Crystals of three elements: density and mean nearest-neighbour distance

For 11 crystals of three elements I calculated density and mean nearest-neighbour distance with PET-MAD-S 1.6+D3(BJ). The runs were done in UPET, and the results are in the table. The mean atomic mass is not a calculated result. It follows directly from the formula.

```
crystal          mean atomic mass (u)  density (g/cm³)  mean nearest-neighbour distance (Å)
Al2InP3 (P3m1)                   43.6             3.31                               2.3833
Mo2Se3S (P-6m2)                  76.8             6.40                               2.4861
LiBiI4 (Imma)                   120.6             5.41                               3.0106
Ga2PN (P-4m2)                    46.1             5.05                               2.1165
MgSn5O6 (P4mm)                   59.5             5.59                               2.1533
Ge2SiN4 (Cc)                     32.8             5.16                               1.7730
InAlN2 (P3m1)                    42.5             5.53                               1.9458
AsPO4 (Pnma)                     28.3             3.78                               1.5779
AlIn7Se8 (Cm)                    91.4             5.28                               2.5979
ZnH2O2 (P-3m1)                   19.9             4.18                               1.1911
HgSO4 (F-43m)                    49.4             3.34                               1.5844
```

Crystals with a larger mean nearest-neighbour distance tend to have a higher mean atomic mass as well, though not without exceptions. Compare Al2InP3 with HgSO4: mean nearest-neighbour distance 2.3833 Å against 1.5844 Å, so Al2InP3 has the larger mean nearest-neighbour distance. Its mean atomic mass, 43.6 u, is still lower than the 49.4 u of HgSO4. The mean nearest-neighbour distance of LiBiI4 is the largest in the set (3.0106 Å), and that of ZnH2O2 is the smallest (1.1911 Å).